The table below lists the outward shift of the neighbours, maximum shift of a host atom and defect formation energy of 12 point defects in crystals that contain titanium, all calculated with PET-MAD-S 1.6 in UPET 0.3.1.

```
crystal,crystal structure,defect,mean outward shift of neighbours (Å),max. shift of a host atom (Å),defect formation energy (eV)
Ti8CN3,P-4m2,"Ti vacancy (site 1 of 4), cell of 23 atoms",0.0,0.20,3.764
Ti2SnCN2,P3m1,"N vacancy (next to 6 Ti), cell of 23 atoms",0.1,0.08,3.665
Ti5NbRu6,I4/mmm,"Ti vacancy (site 2 of 3), cell of 23 atoms",0.0,0.14,3.449
Ti2SnBrN3,P4/mmm,"N vacancy (5-fold site), cell of 27 atoms",0.0,0.71,2.884
ZrHfTiN3,I4mm,"Zr vacancy, cell of 29 atoms",0.1,0.13,2.765
Ti2WMoSi4,Pmm2,"Si vacancy (next to 2 Mo, 6 Si, 2 Ti and 2 W), cell of 31 atoms",-0.1,0.35,2.480
TiSi2,Fddd,"Si vacancy, cell of 35 atoms",0.0,0.10,1.937
TiSi,Pnma,"Ti vacancy, cell of 31 atoms",-0.1,0.13,1.544
Ti4Si3Ge,Fmmm,"Si vacancy (next to 2 Ge, 2 Si and 8 Ti), cell of 31 atoms",0.0,0.12,1.480
Ti3W3Sb2,R32,"Ti-on-Sb antisite, cell of 32 atoms",0.0,0.05,0.395
Ti8N5,P-4m2,"N vacancy (site 3 of 4), cell of 25 atoms",0.0,0.06,0.367
Ti2CN,R-3m,"N-on-C antisite, cell of 28 atoms",0.0,0.02,-1.807
```

One trend stands out: when the defect formation energy is higher, the maximum shift of a host atom is in most cases larger too. Looking closely, the N vacancy in Ti2SnCN2 and the Si vacancy in Ti2WMoSi4 do not fit the pattern. The defect formation energy is 3.665 eV for the N vacancy in Ti2SnCN2 and 2.480 eV for the Si vacancy in Ti2WMoSi4, while the maximum shift of a host atom is 0.08 Å for the N vacancy in Ti2SnCN2 and 0.35 Å for the Si vacancy in Ti2WMoSi4, so the maximum shift of a host atom of the N vacancy in Ti2SnCN2 is smaller.

Likewise, comparing the Ti vacancy in Ti8CN3 and the N vacancy in Ti2SnBrN3 shows that the tendency does not always hold. The defect formation energy is higher for the Ti vacancy in Ti8CN3 (3.764 eV) than for the N vacancy in Ti2SnBrN3 (2.884 eV), but the maximum shift of a host atom is smaller for the Ti vacancy in Ti8CN3 (0.20 Å) than for the N vacancy in Ti2SnBrN3 (0.71 Å). Looking down the column, the N vacancy in Ti2SnBrN3 has the largest maximum shift of a host atom in the table (0.71 Å), while the N-on-C antisite in Ti2CN has the smallest (0.02 Å). All defects here are neutral. Their energies refer to atoms exchanged with the pure elements.